Crystals of the NiAs type compared by lattice parameter c, volume per atom and density

The table lists the lattice parameter c, volume per atom and density of 14 crystals of the NiAs type, calculated with r2SCAN in the unnamed plane-wave code. Only the mean atomic mass is taken from the formula. The calculations do not supply it.

| crystal | c (Å) | mean atomic mass (u) | volume per atom (Å³) | density (g/cm³) |
|---|---|---|---|---|
| VO | 5.661 | 33 | 8.637 | 6.435 |
| FeS | 5.081 | 44 | 12.220 | 5.972 |
| VP | 6.187 | 41 | 13.283 | 5.120 |
| AlRu | 7.759 | 64 | 13.822 | 7.692 |
| VAs | 6.440 | 63 | 15.092 | 6.924 |
| ZrS | 7.070 | 62 | 17.723 | 5.776 |
| SiGe | 5.768 | 50 | 17.799 | 4.698 |
| PdSe | 5.786 | 93 | 18.391 | 8.369 |
| ZnSe | 6.129 | 72 | 18.960 | 6.321 |
| NiBi | 5.240 | 134 | 19.228 | 11.558 |
| PdSb | 5.639 | 114 | 20.622 | 9.187 |
| PtPb | 5.517 | 201 | 22.296 | 14.980 |
| CdSe | 6.663 | 96 | 23.282 | 6.825 |
| AlSb | 6.308 | 74 | 23.358 | 5.287 |

Where the density is higher, the mean atomic mass tends to be higher as well. VO and AlSb go against it. Although the density of VO (6.435 g/cm³) is higher than that of AlSb (5.287 g/cm³), its mean atomic mass (33 u) is lower than the 74 u of AlSb.

AlSb has the heavier atoms yet is the less dense of the two. The reason is that they take up more room: the volume per atom is 23.358 Å³ for AlSb against 8.637 Å³ for VO. Of these, PtPb has the highest density (14.980 g/cm³) and SiGe the lowest density (4.698 g/cm³).